Computed band gaps of crystals of space group Immm that contain oxygen

Using FLEUR and LDA (VWN), the band gaps were calculated for 7 crystals of space group Immm that contain oxygen. The results are tabulated below. Before these calculations, all structures were relaxed with PBE. The mean atomic mass is not a calculated result but follows directly from the chemical formula.

| crystal | mean atomic mass (u) | band gap (eV) |
|---|---|---|
| HfW3O8 | 71.5 | 0.0 |
| Hf2SnO6 | 63.5 | 1.7 |
| Hf2TiO6 | 55.6 | 1.5 |
| Ce2ZrO6 | 51.9 | 1.9 |
| HfSi2SnO8 | 40.1 | 2.2 |
| HfTi3O8 | 37.5 | 1.9 |
| Si2GeSnO8 | 31.3 | 2.1 |

Crystals with a higher mean atomic mass tend to have a smaller band gap, although the trend is not without exceptions. Hf2SnO6 and Hf2TiO6 run counter to this tendency. Hf2SnO6 has the higher mean atomic mass of the two, 63.5 u against 55.6 u, but a larger band gap, 1.7 eV against 1.5 eV.